Computed Grüneisen parameter, bulk modulus and density, crystals with the Heusler structure

The table lists the Grüneisen parameter, bulk modulus and density of 14 crystals with the Heusler structure, calculated with PBEsol in VASP.

| crystal | Grüneisen parameter at 300 K | bulk modulus (GPa) | density (g/cm³) |
|---|---|---|---|
| YScCu2 | 1.581 | 85.70 | 5.9 |
| BeAlNi2 | 1.730 | 179.50 | 6.2 |
| LiAlAg2 | 1.981 | 86.19 | 6.8 |
| LiGa2Ru | 1.745 | 131.65 | 7.7 |
| TiAlPd2 | 2.362 | 175.55 | 8.1 |
| LiPd2Si | 2.161 | 159.44 | 8.1 |
| ZrZnCu2 | 1.901 | 138.50 | 8.2 |
| ZrGaNi2 | 2.253 | 170.64 | 8.4 |
| Y2AgAu | 1.915 | 86.10 | 8.9 |
| HfInAg2 | 2.186 | 124.70 | 11.4 |
| YAu2Sn | 2.369 | 104.48 | 12.0 |
| RuWGe2 | 3.221 | 225.02 | 12.5 |
| Ga2IrRu | 2.316 | 240.22 | 13.3 |
| HfZnAu2 | 2.307 | 159.42 | 15.5 |

As a tendency, the density is higher where the Grüneisen parameter is larger. Compare TiAlPd2 and HfInAg2: TiAlPd2 has the larger Grüneisen parameter (2.362, 2.186), but the lower density (8.1 g/cm³, 11.4 g/cm³). With almost equal Grüneisen parameter, 2.362 for TiAlPd2 and 2.369 for YAu2Sn, the two still differ clearly in density, 8.1 g/cm³ against 12.0 g/cm³. At 3.221, the Grüneisen parameter of RuWGe2 is the largest. At 1.581, that of YScCu2 is the smallest.